For 14 films that contain gallium, we calculated the minimum direct gap, mean nearest-neighbour distance and ionisation energy with r2SCAN+D3(BJ), using the unnamed plane-wave code. The results are collected in the table below.

```
crystal           crystal structure    film  minimum direct gap (eV)  mean nearest-neighbour distance (Å)  ionisation energy (eV)
ScGaCu2O4(11-20)              P-3m1   7.7 Å                    1.301                                 1.87                   4.305
YGaIn2N4(010)                    Cm   5.4 Å                    0.819                                 2.01                   4.561
GaHgSbTe(11-20)                 R3m  11.1 Å                    0.921                                 2.66                   4.944
GaInAsP(11-20)                  R3m   8.3 Å                    1.680                                 2.41                   5.345
AlGaInAs3(010)                 Imm2   4.2 Å                    1.711                                 2.43                   5.419
AlGa4P5(100)                   Imm2   7.8 Å                    1.549                                 2.33                   5.672
Al2GaAsP2(010)                 Imm2   7.8 Å                    2.037                                 2.35                   5.680
GaInP2(11-20)                  P3m1   6.0 Å                    1.624                                 2.38                   5.735
AlGa2P3(010)                   Imm2  11.7 Å                    2.034                                 2.33                   5.739
GaAlP2(110)                   I-42d   9.6 Å                    1.773                                 2.33                   5.760
GaAlN2(100)                   P-4m2  11.0 Å                    2.725                                 1.87                   5.800
GaInS3(11-20)                   R3c   9.5 Å                    1.501                                 2.31                   6.781
Ga2O3(100)                     Pbcn  11.0 Å                    3.020                                 1.90                   6.790
Ga2SiGeO7(010)                   Cm   8.1 Å                    3.056                                 1.73                   7.749
```

The values of the minimum direct gap span a range between YGaIn2N4(010), at 0.819 eV, and Ga2SiGeO7(010), at 3.056 eV. Crystals with a higher ionisation energy tend to have a larger minimum direct gap as well, although the trend is not strict. An example that departs from the trend is GaInS3(11-20). Its ionisation energy of 6.781 eV lies above the 5.680 eV of Al2GaAsP2(010), yet its minimum direct gap is smaller: 1.501 eV against 2.037 eV. A similar ionisation energy does not imply a similar minimum direct gap, as GaInS3(11-20) and Ga2O3(100) show: 6.781 eV and 6.790 eV in ionisation energy, but 1.501 eV and 3.020 eV in minimum direct gap.